Calculated values of density of states near the Fermi level and work function are given below for 7 films that contain oxygen. All were obtained with HSE06 using the unnamed code. The crystal structures were relaxed beforehand with r2SCAN.

\begin{tabular}{lrrrr}
\hline
crystal & crystal structure & film & DOS within 0.2 eV of the Fermi level (states/eV per atom) & work function (eV) \\
\hline
Zr3O2(10-11) & R-3c & 11.5 Å & 0.362 & 2.811 \\
Ca2CuO3(100) & Immm & 8.1 Å & 0.199 & 3.416 \\
YWO4(010) & Cmmm & 13.8 Å & 0.284 & 3.836 \\
Sc6In2O(111) & Fm-3m & 20.5 Å & 0.858 & 3.907 \\
TaMoO4(100) & Cmmm & 6.9 Å & 0.380 & 4.124 \\
Sr2Cu3O5(100) & Cmmm & 7.8 Å & 0.348 & 4.613 \\
Cd5HgO6(010) & C2/m & 15.0 Å & 0.086 & 5.093 \\
\hline
\end{tabular}

The density of states near the Fermi level and the work function do not appear to be related in any clear way here. The density of states near the Fermi level ranges from 0.086 states/eV per atom for Cd5HgO6(010) to 0.858 states/eV per atom for Sc6In2O(111).